Calculated mean nearest-neighbour distance and minimum direct gap of crystals that contain sulfur

The table below lists the mean nearest-neighbour distance and minimum direct gap of 10 crystals that contain sulfur, all calculated with rev-vdW-DF2 in VASP.

| crystal | mean nearest-neighbour distance (Å) | minimum direct gap (eV) |
|---|---|---|
| ZrSn3Se5S3 (P3m1) | 2.66 | 0.832 |
| GeBiSbS4 (Cm) | 2.65 | 0.302 |
| In6Se5S (Cm) | 2.64 | 0.213 |
| AgBiS2 (P3m1) | 2.56 | 1.555 |
| ZnSnSeS (R3m) | 2.50 | 0.898 |
| K2SnAs2S6 (P-3) | 2.48 | 1.437 |
| W4Se5S3 (Pm) | 2.47 | 1.208 |
| ZrPtS4 (P2/m) | 2.46 | 0.813 |
| Zn3SnS4 (Pm) | 2.33 | 2.141 |
| TiPbSO2 (P4/mmm) | 2.24 | 0.237 |

The mean nearest-neighbour distance is largest for ZrSn3Se5S3, at 2.66 Å, and smallest for TiPbSO2, at 2.24 Å. I could not find a clear connection between the mean nearest-neighbour distance and the minimum direct gap in these results.